I calculated the band gap, density and volume per atom of 10 crystals that contain selenium with PBE+D3(BJ) in the unnamed plane-wave code and list the results in the table below. The column of mean atomic masses reflects only the composition given by each formula, not the calculations.

```
crystal    structure  band gap (eV)  mean atomic mass (u)  density (g/cm³)  volume per atom (Å³)
Cs2Ga2Se5       C2/c           2.03                  88.9             4.48                  32.9
InSe            R-3m           0.35                  96.9             5.46                  29.5
SnSe          I4/mmm           0.70                  98.8             6.17                  26.6
SnSe        GeS type           0.46                  98.8             6.25                  26.3
Se3Br         I4/mmm           0.00                  79.2             5.17                  25.4
GeSe        GeS type           0.73                  75.8             5.35                  23.5
HSe12             C2           0.00                  73.0             5.28                  23.0
AlSe4         P4/mmm           0.00                  68.6             4.99                  22.8
Ga8Se3S5          Pm           1.32                  59.7             4.36                  22.7
MoSe2             P1           0.76                  84.6             7.12                  19.7
```

A larger volume per atom mostly goes along with a higher mean atomic mass in this set. An exception is found for HSe12 and MoSe2: the volume per atom of HSe12 is larger (23.0 Å³ against 19.7 Å³), yet its mean atomic mass is lower (73.0 u against 84.6 u). I find another exception in Cs2Ga2Se5 and SnSe (GeS type). With 32.9 Å³ against 26.3 Å³, Cs2Ga2Se5 has the larger volume per atom, but its mean atomic mass is lower than that of SnSe (GeS type), at 88.9 u compared with 98.8 u. At the upper end of the volume per atom values lies Cs2Ga2Se5 with 32.9 Å³. At the lower end lies MoSe2 with 19.7 Å³.